### Computed change in volume per atom and distance to the site's neighbours for point defects in crystals that contain indium

For 11 point defects in crystals that contain indium we calculated the change in volume per atom and distance to the site's neighbours with PET-OMat-S, using UPET. The results are collected in the table below.

| crystal | crystal structure | defect | change in volume (%) | mean distance to neighbours (Å) |
|---|---|---|---|---|
| In | I4/mmm | Cd-doped, cell of 27 atoms | -0.302 | 3.369 |
| GaInP2 | P3m1 | Cd-doped, cell of 36 atoms | -0.183 | 2.538 |
| InAs | zinc blende | 25% Pb | 5.359 | 2.815 |
| In3SbP2 | P3m1 | S-doped, cell of 24 atoms | -2.029 | 2.693 |
| InN | wurtzite | 5.56% Pb | 1.085 | 2.242 |
| ScInN2 | C2/m | C-doped, cell of 32 atoms | 0.605 | 2.297 |
| ZnIn2Se4 | I-4 | Pb-doped, −1% biaxial strain in the (001) plane, cell of 35 atoms | 1.391 | 2.871 |
| VInC2 | R3m | 7.14% P | 3.524 | 2.444 |
| In4Sb2AsP | I-4 | Sn-doped, cell of 32 atoms | 0.093 | 2.817 |
| GaIn3N4 | Pm | 16.7% Pb | 3.211 | 2.282 |
| GaIn4P5 | Imm2 | 20% Se | 5.134 | 2.759 |

Of the crystals considered, InAs with 25% Pb has the largest change in volume per atom, at 5.359 %, whereas S-doped In3SbP2, at -2.029 %, has the smallest. No clear relationship between the change in volume per atom and the distance to the site's neighbours is apparent in this table.